The values below were calculated, not measured. They cover change in volume per atom, density of states near the Fermi level and distance to the site's neighbours for 8 point defects in crystals that contain aluminium and were obtained with HSE06 in the unnamed plane-wave code.

| crystal | crystal structure | defect | change in volume (%) | DOS within 0.4 eV of the Fermi level (states/eV per atom) | mean distance to neighbours (Å) |
|---|---|---|---|---|---|
| Al2Pt | antifluorite | 25% Zn | 0.8 | 0.308 | 2.61 |
| AlP | NiAs type | Sn-doped, cell of 72 atoms | 0.9 | 0.119 | 2.61 |
| AlPt | P2_13 | Cu-doped, cell of 32 atoms | −0.2 | 0.089 | 2.63 |
| Al2Cu | I4/mcm | 12.5% Ti | 2.9 | 0.317 | 2.64 |
| Ti2AlN | P6_3/mmc | Bi-doped, cell of 32 atoms | 4.2 | 0.339 | 2.69 |
| Al5Mo | R-3c | W-doped, cell of 48 atoms | 0.0 | 0.208 | 2.77 |
| TaAl3 | I4/mmm | 20% Zr | 2.1 | 0.176 | 2.86 |
| Nb2AlMo2C3 | P6_3/mmc | 25% Cd | 1.0 | 0.331 | 3.07 |

Where the change in volume per atom was larger, the density of states near the Fermi level was mostly higher too. Sn-doped AlP and W-doped Al5Mo did not fit the tendency. Sn-doped AlP had the larger change in volume per atom, 0.9 % against 0.0 %, and still the lower density of states near the Fermi level, 0.119 states/eV per atom against 0.208 states/eV per atom. The largest change in volume per atom was found for Bi-doped Ti2AlN, at 4.2 %. The smallest change in volume per atom was that of Cu-doped AlPt, at −0.2 %.